The table lists the elastic constant C13, elastic constant C12 and Young's modulus of 18 crystals that contain lead, calculated with GFN1-xTB in tblite 0.8.0.

| crystal | structure | C13 (GPa) | C12 (GPa) | Young's modulus (GPa) |
|---|---|---|---|---|
| Si5PbN8 | R-3m | 106.41 | 97.3 | 377.1 |
| Si4PbC5 | I-4 | 131.10 | 105.5 | 292.9 |
| Si5PbC6 | P31m | 75.23 | 116.5 | 290.3 |
| Si5PbN8 | I-4 | 134.23 | 145.2 | 214.2 |
| Si4GePbN8 | I-4 | 118.69 | 128.5 | 201.2 |
| Si2PbN4 | I-42d | 104.21 | 101.1 | 167.3 |
| Si4Ge2PbC3 | I-4m2 | 89.43 | 60.3 | 166.2 |
| Si5Ge3PbC3 | P3m1 | 63.37 | 68.7 | 115.6 |
| Ge4PbC3 | P3m1 | 52.91 | 78.7 | 111.6 |
| Si4Ge5Pb | I-4m2 | 53.98 | 36.3 | 80.8 |
| CdPb4Se5 | I4/mmm | 26.07 | 101.7 | 79.9 |
| Ge7Pb | I-42m | 50.30 | 49.7 | 75.6 |
| Ge7Pb | P3m1 | 42.56 | 47.1 | 61.8 |
| Ge5Sn4Pb | R3m | 43.46 | 45.0 | 51.1 |
| ZnPb3Se4 | R-3m | 64.10 | 64.5 | 50.3 |
| Ge3Sn4Pb | P3m1 | 44.97 | 51.8 | 44.6 |
| ZnPb6Se7 | R-3m | 58.02 | 60.6 | 43.2 |
| Ge5PbC2 | P3m1 | 20.21 | 46.4 | 42.1 |

Crystals with a higher Young's modulus generally have a higher elastic constant C13 as well, though not without exception. Compare CdPb4Se5 and ZnPb6Se7: the Young's modulus is higher for CdPb4Se5 (79.9 GPa as opposed to 43.2 GPa), yet the elastic constant C13 of CdPb4Se5 is lower, at 26.07 GPa against 58.02 GPa.

Ge4PbC3 and ZnPb3Se4 also run against the trend: Ge4PbC3 has the higher Young's modulus (111.6 GPa against 50.3 GPa), yet its elastic constant C13 of 52.91 GPa is lower than that of ZnPb3Se4 (64.10 GPa). The Young's modulus ranges from 42.1 GPa for Ge5PbC2 to 377.1 GPa for Si5PbN8 (R-3m).